## Crystals that contain indium: bulk modulus, shear modulus, mean nearest-neighbour distance and Poisson's ratio

Below are 10 crystals that contain indium with their bulk modulus, shear modulus, mean nearest-neighbour distance and Poisson's ratio, all computed at the r2SCAN level using VASP.

```
crystal             bulk modulus (GPa)  shear modulus (GPa)  mean nearest-neighbour distance (Å)  Poisson's ratio
AgInTe2 (P-4m2)                   40.9                14.19                                2.794            0.344
In4AsN3 (P-43m)                  107.6                41.20                                2.260            0.330
In4SbAs3 (P-43m)                  52.8                25.75                                2.682            0.290
In2CdS4 (I-4)                     32.2                16.16                                2.489            0.285
GaInCdSiAs4 (I-4)                 66.7                36.36                                2.447            0.269
AlGaInSb3 (P6_3mc)                50.1                27.95                                2.697            0.265
Al2InAs3 (Imm2)                   69.9                39.21                                2.480            0.264
Ga2InAs3 (I-4m2)                  66.7                37.99                                2.496            0.261
Sc3InN4 (C2/m)                   204.8               138.91                                2.223            0.223
Sc3InN4 (Pm-3m)                  205.1               144.13                                2.277            0.215
```

Crystals with a higher shear modulus tend to have a higher bulk modulus as well. In2CdS4 runs against this trend: its shear modulus is higher than that of AgInTe2 (16.16 GPa against 14.19 GPa), yet its bulk modulus, at 32.2 GPa, is lower than the 40.9 GPa of AgInTe2. The highest bulk modulus in the table belongs to Sc3InN4 (Pm-3m) (205.1 GPa), the lowest to In2CdS4 (32.2 GPa). For the 3 crystals that contain nitrogen, the mean bulk modulus is 172.5 GPa, compared with 54.2 GPa for all other entries.